Here we have 11 crystals that contain lead, and for each one the table lists the maximum zone-centre phonon frequency without LO shift and mean nearest-neighbour distance, which we calculated with MACE-MPA-0 in MACE.

| crystal | max. phonon at Γ, no LO shift (cm⁻¹) | mean nearest-neighbour distance (Å) |
|---|---|---|
| TiNbPb2O6 (P4mm) | 601.75 | 2.053 |
| Ti2SiPb3O9 (P4/mmm) | 793.29 | 2.074 |
| TiTa2RuPb4O12 (I4/mmm) | 800.17 | 2.130 |
| ZrHfPb2O6 (P4mm) | 725.87 | 2.153 |
| Ru2Pb2O5 (P4/mmm) | 613.04 | 2.156 |
| SrHf2PbO6 (Amm2) | 755.90 | 2.175 |
| Sr2NbPbO6 (Fm-3m) | 691.21 | 2.238 |
| SiGe2Pb (R3m) | 306.27 | 2.501 |
| Ge7SnPb4 (Cm) | 213.37 | 2.604 |
| Ga4Sn3Pb (I-42m) | 143.82 | 2.882 |
| Pb6TeSe2S3 (P4/mmm) | 202.72 | 3.050 |

Among these crystals, TiTa2RuPb4O12 has the highest maximum zone-centre phonon frequency without LO shift, 800.17 cm⁻¹, while Ga4Sn3Pb has the lowest, 143.82 cm⁻¹. A crystal with a larger mean nearest-neighbour distance here usually has a lower maximum zone-centre phonon frequency without LO shift, though it isn't a strict rule. Against the trend, SrHf2PbO6 has a larger mean nearest-neighbour distance than TiNbPb2O6, 2.175 Å against 2.053 Å, and a maximum zone-centre phonon frequency without LO shift that is higher, 755.90 cm⁻¹ against 601.75 cm⁻¹.